**Computed values of band gaps for crystals that contain oxygen**

Calculated values of the band gaps are given below for 7 crystals that contain oxygen. They were obtained with LDA, using SIESTA 5.4.2. Prior to these calculations, the structures had been relaxed with PBEsol. No calculation enters the mean atomic mass, which is fixed by the formula of each crystal.

| crystal | band gap (eV) | mean atomic mass (u) |
|---|---|---|
| ZrTiCd2O6 (P4/mmm) | 0.0 | 45.99 |
| ZnCoSO (P3m1) | 0.0 | 43.09 |
| ScInO3 (C2/m) | 2.8 | 41.55 |
| Ti3GeO8 (Pm) | 2.7 | 28.69 |
| MgSiO3 (C2/c) | 4.6 | 20.08 |
| SiO2 (Pna2_1) | 5.7 | 20.03 |
| AlBO3 (R-3c) | 5.7 | 17.16 |

The mean atomic mass tends to be lower where the band gap is larger. An exception is provided by ScInO3 and Ti3GeO8. The band gap is larger for ScInO3, at 2.8 eV compared with 2.7 eV, yet the mean atomic mass of ScInO3 is higher, at 41.55 u compared with 28.69 u.